In this experiment 11 crystals that contain palladium were calculated with PBE in VASP 6.6.1, and their volume per atom and density are set out below. Mean atomic masses were obtained from the formulae rather than computed.

| crystal | volume per atom (Å³) | density (g/cm³) | mean atomic mass (u) |
|---|---|---|---|
| Zr3PdSe4 (Pm-3m) | 21.4 | 6.7 | 87 |
| InPd (Pmma) | 18.1 | 10.2 | 111 |
| PdCl4 (Pnnm) | 27.5 | 3.0 | 50 |
| ZrPd2Se5 (Cmcm) | 24.9 | 5.8 | 87 |
| PdRuGe3 (cubic perovskite) | 21.4 | 6.6 | 85 |
| ZrPd3Ge2 (P-3m1) | 16.5 | 9.3 | 93 |
| KPd (Cmcm) | 32.7 | 3.7 | 73 |
| Pd4B (Pmm2) | 14.7 | 9.9 | 87 |
| TaPd2Ge3 (P6/mmm) | 27.5 | 6.1 | 102 |
| PdGe4 (P-3m1) | 18.2 | 7.3 | 79 |
| Al3Pd (P6/mmm) | 20.9 | 3.7 | 47 |

The volume per atom and the density broadly run against each other: crystals whose volume per atom is larger mostly have a lower density. The tendency fails for TaPd2Ge3 relative to Al3Pd: the volume per atom is larger for TaPd2Ge3 (27.5 Å³, as against 20.9 Å³), whereas the density is higher (6.1 g/cm³, as against 3.7 g/cm³). Although TaPd2Ge3 has the larger volume per atom, it is the denser of the two because its atoms are heavier on average, at 102 u against 47 u for Al3Pd. No crystal in the table exceeds KPd in volume per atom (32.7 Å³), and none falls below Pd4B (14.7 Å³).